Crystals of space group P2_1/c and their calculated band gaps

VASP calculations at the r2SCAN level were carried out for 9 crystals of space group P2_1/c, and the resulting band gaps are tabulated below. Structural relaxation was carried out in advance with PBE. The mean atomic mass is not a result of the calculations but follows directly from the formula.

```
crystal     band gap (eV)  mean atomic mass (u)
TiO2                 2.71                 26.62
CoSb2                0.00                100.82
HfO2                 4.53                 70.16
NbInO4               2.77                 45.29
Rb2SrPbBr6           3.06                 94.52
TaPO                 0.00                 75.97
PdTeSe               0.00                104.33
Li2SO4               6.74                 15.71
ZrO2                 4.12                 41.07
```

A steady rise of the band gap is observed down the group in the series TiO2 2.71 eV, ZrO2 4.12 eV, HfO2 4.53 eV, in which only one element is changed. Crystals with a larger band gap tend to have a lower mean atomic mass. This tendency is not followed by HfO2 and TiO2. Although HfO2 has the larger band gap (4.53 eV against 2.71 eV), its mean atomic mass is higher (70.16 u against 26.62 u). The 6 crystals that contain oxygen have a mean band gap of 3.48 eV, the others one of 1.02 eV.